### Films with (110) faces: band gap, electron affinity and ionisation energy

For 9 films with (110) faces I computed the band gap, electron affinity and ionisation energy with PBE+D3 in SIESTA, and the results are collected in the table below. The geometries used here come from an earlier relaxation with PBEsol.

```
crystal         crystal structure    film  band gap (eV)  electron affinity (eV)  ionisation energy (eV)
SiO2(110)                  rutile   8.9 Å           3.36                     4.4                   7.724
LuPO4(110)               I4_1/amd   4.8 Å           4.36                     2.9                   7.298
CsSrCl3(110)                 Cmcm   8.3 Å           5.10                     1.5                   6.642
Cs2InAgF6(110)              Fm-3m   9.6 Å           2.33                     3.5                   5.861
AlAs(110)             zinc blende  18.1 Å           0.94                     4.3                   5.226
Ag3IBr2(110)               I4/mmm  11.6 Å           1.32                     3.9                   5.217
AlSb(110)             zinc blende   8.7 Å           0.72                     4.0                   4.699
NaAgO(110)                 I4/mmm  19.9 Å           1.44                     2.4                   3.799
Rb2Se3(110)                Cmc2_1   6.2 Å           1.43                     2.2                   3.626
```

- CsSrCl3(110) has the largest band gap in the table at 5.10 eV, while AlSb(110) has the smallest at 0.72 eV.
- On the whole, a higher ionisation energy goes along with a larger band gap in this set.
- This does not hold for AlAs(110) and NaAgO(110): the ionisation energy of AlAs(110) is higher (5.226 eV compared with 3.799 eV), but its band gap is smaller, 0.94 eV against 1.44 eV.